Collected below are 14 crystals that contain sulfur and their density, Poisson's ratio and maximum zone-centre phonon frequency without LO shift, each value the result of a PET-MAD-S 1.6+D3(BJ) calculation in UPET.

| crystal | structure | density (g/cm³) | Poisson's ratio | max. phonon at Γ, no LO shift (cm⁻¹) |
|---|---|---|---|---|
| HgS | P3_221 | 8.07 | 0.28 | 336.87 |
| W2MoSeS5 | Cm | 7.10 | 0.23 | 423.80 |
| SnS2 | CdI2 type | 4.42 | 0.26 | 353.70 |
| In4Se3S | P3m1 | 5.30 | 0.28 | 273.08 |
| WSeS | P-3m1 | 8.45 | 0.25 | 417.25 |
| PdPt3S8 | R-3m | 6.93 | 0.30 | 353.08 |
| ZrPtS4 | P2/m | 5.53 | 0.23 | 338.25 |
| Mo4Te2Se3S3 | Pm | 6.50 | 0.19 | 407.56 |
| Hg2TeS | P3m1 | 7.73 | 0.37 | 243.24 |
| HfPtS4 | C2/m | 6.74 | 0.24 | 344.08 |
| Sn3Se4S2 | R3 | 5.44 | 0.27 | 310.91 |
| In4Se3S | Cm | 5.30 | 0.27 | 284.27 |
| W2SnSe2S4 | Cm | 6.91 | 0.24 | 411.93 |
| Mo4TeSeS6 | Pm | 5.69 | 0.22 | 433.95 |

Hg2TeS tops the list for Poisson's ratio with 0.37, while Mo4Te2Se3S3 comes last with 0.19. As a rule, the maximum zone-centre phonon frequency without LO shift falls as the Poisson's ratio rises in this table. The tendency has exceptions, among them WSeS and ZrPtS4. Although the Poisson's ratio of WSeS is higher, at 0.25 against 0.23, its maximum zone-centre phonon frequency without LO shift is higher: 417.25 cm⁻¹ against 338.25 cm⁻¹. Likewise, the Poisson's ratio of PdPt3S8 is higher than that of Sn3Se4S2, 0.30 compared with 0.27, and still its maximum zone-centre phonon frequency without LO shift is higher: 353.08 cm⁻¹ for PdPt3S8, 310.91 cm⁻¹ for Sn3Se4S2. The 3 crystals that contain molybdenum have a mean Poisson's ratio of 0.21, the others one of 0.27.